The effective hole mass and minimum direct gap below were calculated for 15 crystals that contain silicon with rev-vdW-DF2, using CP2K.

<table>
<tr><th>crystal</th><th>hole mass (mₑ)</th><th>minimum direct gap (eV)</th></tr>
<tr><td>SiO2 (I4/mcm)</td><td>2.7</td><td>5.235</td></tr>
<tr><td>SiSe2 (Ibam)</td><td>1.3</td><td>1.710</td></tr>
<tr><td>ZrSiC2 (R3m)</td><td>0.8</td><td>0.971</td></tr>
<tr><td>Si2Sn (Imm2)</td><td>0.1</td><td>0.755</td></tr>
<tr><td>Si5GeC4 (I-4)</td><td>0.6</td><td>1.097</td></tr>
<tr><td>SiTe2 (I-42d)</td><td>0.4</td><td>1.309</td></tr>
<tr><td>SiSnC2 (P-6m2)</td><td>0.6</td><td>0.626</td></tr>
<tr><td>SiSe2 (C222_1)</td><td>1.7</td><td>1.710</td></tr>
<tr><td>SiO2 (I4_1/amd)</td><td>2.5</td><td>6.446</td></tr>
<tr><td>SiS2 (C222_1)</td><td>1.8</td><td>2.561</td></tr>
<tr><td>Si2SnO6 (C2)</td><td>2.8</td><td>3.434</td></tr>
<tr><td>CaAlSiH (P3m1)</td><td>0.3</td><td>1.252</td></tr>
<tr><td>SiGe2 (Imma)</td><td>0.1</td><td>0.430</td></tr>
<tr><td>SiS2 (Ibam)</td><td>1.5</td><td>2.927</td></tr>
<tr><td>SiS2 (I-42d)</td><td>1.0</td><td>3.002</td></tr>
</table>

The minimum direct gap is largest for SiO2 (I4_1/amd), at 6.446 eV, and smallest for SiGe2, at 0.430 eV. As effective hole mass rises, minimum direct gap mostly rises too.

Compare ZrSiC2 with SiTe2. With 0.8 mₑ, ZrSiC2 has the larger effective hole mass (against 0.4 mₑ), yet its minimum direct gap of 0.971 eV is smaller than the 1.309 eV of SiTe2. The 3 crystals that contain oxygen have a mean minimum direct gap of 5.038 eV. The others average 1.529 eV.